## Crystals of space group I4/m that contain oxygen: computed maximum atomic spin moment, band gap, formation energy and volume per atom

Below you find the maximum atomic spin moment, band gap, formation energy and volume per atom for 10 crystals of space group I4/m that contain oxygen. The numbers are calculated values. We used PBE in VASP.

| crystal | max. spin moment of an atom (μB) | band gap (eV) | formation energy (eV/atom) | volume per atom (Å³) |
|---|---|---|---|---|
| Ca2VAsO6 | 1.758 | 0.0 | -2.260 | 11.1 |
| Na4IrO4 | 1.628 | 0.4 | -1.277 | 14.0 |
| Li4ReO4 | 0.142 | 0.0 | -1.752 | 10.2 |
| Sr2HfRuO6 | 1.401 | 0.0 | -2.607 | 13.1 |
| Ca2TiRuO6 | 1.377 | 0.0 | -2.481 | 11.6 |
| Sr2PdIrO6 | 1.189 | 0.0 | -1.535 | 13.3 |
| ZrRuPb2O6 | 1.382 | 0.0 | -1.740 | 13.5 |
| Na4RhO4 | 1.577 | 0.5 | -1.231 | 13.9 |
| Na4RuO4 | 1.286 | 0.2 | -1.307 | 13.7 |
| NiWPb2O6 | 1.604 | 1.1 | -1.464 | 12.9 |

The highest formation energy belongs to Na4RhO4 (-1.231 eV/atom). The lowest formation energy belongs to Sr2HfRuO6 (-2.607 eV/atom). In most cases a larger band gap goes with a higher formation energy. Compare NiWPb2O6 with Na4IrO4. The band gap is 1.1 eV for NiWPb2O6 and 0.4 eV for Na4IrO4. By the tendency, you would expect the opposite of what we find: the formation energy of NiWPb2O6 is lower, -1.464 eV/atom against -1.277 eV/atom. The 3 crystals that contain sodium have a mean formation energy of -1.272 eV/atom. For the others the mean is -1.977 eV/atom.

Measured volumes are usually a bit smaller than those from PBE. So the densities here are likely slightly too low.